The table lists the band gap and volume per atom of 14 crystals that contain oxygen, calculated with SCAN+rVV10 in VASP 6.6.1. No calculation is needed for the mean atomic mass, which follows from the formula.

| crystal | mean atomic mass (u) | band gap (eV) | volume per atom (Å³) |
|---|---|---|---|
| ScBO3 (R-3c) | 20.8 | 4.873 | 10.0 |
| Bi2TeO2 (I4/mmm) | 115.5 | 0.000 | 20.1 |
| SrBi2O6 (P-31m) | 66.8 | 1.621 | 15.9 |
| Ta2O5 (Cmmm) | 63.1 | 2.617 | 13.7 |
| LuBO3 (R-3c) | 46.8 | 5.671 | 11.1 |
| TiSnO4 (I-4m2) | 38.4 | 2.791 | 12.6 |
| Ba2LaSbO6 (Fm-3m) | 63.1 | 4.930 | 16.1 |
| MgSiO3 (Cmcm) | 20.1 | 6.043 | 8.0 |
| ZnO (wurtzite) | 40.7 | 1.135 | 11.7 |
| HfPbO4 (I4_1md) | 74.9 | 1.174 | 13.1 |
| Sr2TiPtO6 (I4/m) | 51.4 | 1.436 | 12.0 |
| Ti2N2O (I4/mmm) | 27.9 | 0.981 | 14.0 |
| TiO2 (P4_2/mnm) | 26.6 | 2.218 | 10.4 |
| Ba4MgO5 (I4/m) | 65.4 | 2.580 | 18.4 |

Of all entries, Bi2TeO2 has the largest volume per atom (20.1 Å³) and MgSiO3 the smallest (8.0 Å³). Where the volume per atom is larger, the mean atomic mass is mostly higher too. Ti2N2O departs from this pattern relative to Sr2TiPtO6. Its volume per atom is larger, 14.0 Å³ against 12.0 Å³, while its mean atomic mass is lower, 27.9 u against 51.4 u.